For 6 crystals that contain zinc, we calculate the densities of states near the Fermi level with PBE+D3, running the calculations in CP2K 2026.2, and collect the results in the table below. We take the structures as relaxed with PBEsol and do not relax them again. Unlike the other columns, the mean atomic mass needs no calculation beyond the formula itself.

| crystal | DOS within 0.2 eV of the Fermi level (states/eV per atom) | mean atomic mass (u) |
|---|---|---|
| Zn2AsF (R3m) | 0.04 | 56.2 |
| ZnInAuO4 (R3m) | 0.24 | 63.0 |
| ZnGaAuO4 (R3m) | 0.26 | 56.6 |
| LiZn (CsCl type) | 0.30 | 36.2 |
| ZnAlAuO4 (R3m) | 0.30 | 50.5 |
| MgZnCdTe3 (P3m1) | 0.34 | 97.5 |

The highest density of states near the Fermi level belongs to MgZnCdTe3 (0.34 states/eV per atom) and the lowest to Zn2AsF (0.04 states/eV per atom). In these crystals, the density of states near the Fermi level does not follow the mean atomic mass in any clear way.